Crystals of three elements: minimum optical phonon frequency and band gap

Minimum optical phonon frequency and band gap, calculated with PBE+D3(BJ) in the unnamed code, for 19 crystals of three elements. Values are below.

\begin{tabular}{lrrr}
\hline
crystal & structure & min. optical phonon at Γ (cm⁻¹) & band gap (eV) \\
\hline
LiAsO2 & P3m1 & 159.65 & 1.8 \\
ZrSeS & P3m1 & 116.88 & 0.4 \\
CdSnO2 & P4mm & 111.16 & 0.6 \\
AlCuS2 & R-3m & 90.13 & 1.4 \\
CaHBr & P4/nmm & 84.73 & 3.9 \\
SiGeP2 & Cm & 83.95 & 0.3 \\
CrTeO6 & Pm & 65.62 & 0.9 \\
Sb2Te2S & R3m & 51.42 & 0.5 \\
BaSnF4 & P4/nmm & 35.66 & 3.6 \\
TaSnSe4 & P2/m & 29.07 & 0.0 \\
BiSI & Pnma & 26.35 & 1.7 \\
NbMoSe4 & Pmma & 24.73 & 0.0 \\
ScNbTe4 & P-6m2 & 23.13 & 0.0 \\
Nb2Te3Se & P3m1 & 22.32 & 0.0 \\
SnSeS & P6\_3mc & -65.68 & 0.0 \\
RuBiO3 & R-3 & -100.61 & 0.0 \\
In2SeS2 & P-3m1 & -125.50 & 0.0 \\
VSn2S6 & P-3m1 & -154.85 & 0.0 \\
ScAgO2 & P4/mmm & -306.89 & 0.0 \\
\hline
\end{tabular}

Largest value of minimum optical phonon frequency is for LiAsO2 (159.65 cm⁻¹). Smallest is for ScAgO2 (−306.89 cm⁻¹). Crystals with a larger band gap mostly have a higher minimum optical phonon frequency too. Not without exceptions. Compare BaSnF4 and ZrSeS. BaSnF4 has the larger band gap, 3.6 eV against 0.4 eV. But its minimum optical phonon frequency is lower, 35.66 cm⁻¹ against 116.88 cm⁻¹.

Measured band gaps are usually larger than those from PBE+D3(BJ). The table lists some phonon frequencies as negative. These are imaginary frequencies. They show that this form of the structure is not stable.